So far I have finished 10 single layers. The table shows their mean nearest-neighbour distance, ionisation energy, electron affinity and minimum direct gap, all calculated with PBEsol in SIESTA.

| crystal | mean nearest-neighbour distance (Å) | ionisation energy (eV) | electron affinity (eV) | minimum direct gap (eV) |
|---|---|---|---|---|
| BN | 1.4560 | 6.0 | 1.501 | 4.51 |
| GaSe | 2.4615 | 5.8 | 3.628 | 2.24 |
| WS2 | 2.4150 | 5.8 | 3.797 | 1.99 |
| InTe | 2.8192 | 5.5 | 3.815 | 1.69 |
| BiI3 | 3.0938 | 6.5 | 3.930 | 2.67 |
| BAs | 1.9629 | 5.0 | 4.115 | 0.86 |
| BSb | 2.1547 | 4.5 | 4.137 | 0.41 |
| BP | 1.8731 | 5.2 | 4.258 | 0.90 |
| CdF2 | 2.2543 | 8.8 | 4.904 | 3.91 |
| TiBrN | 2.1976 | 6.2 | 5.678 | 0.51 |

On the whole, a larger minimum direct gap is mostly found in the crystals whose ionisation energy is higher. The trend fails for TiBrN and InTe. TiBrN leads in ionisation energy, 6.2 eV to 5.5 eV, and yet its minimum direct gap of 0.51 eV is smaller than the 1.69 eV of InTe. Another exception comes from BiI3 and BN. Although BiI3 has the higher ionisation energy of the two (6.5 eV versus 6.0 eV), its minimum direct gap (2.67 eV) is smaller than that of BN (4.51 eV). Among these results, BSb has the smallest minimum direct gap (0.41 eV) and BN the largest minimum direct gap (4.51 eV).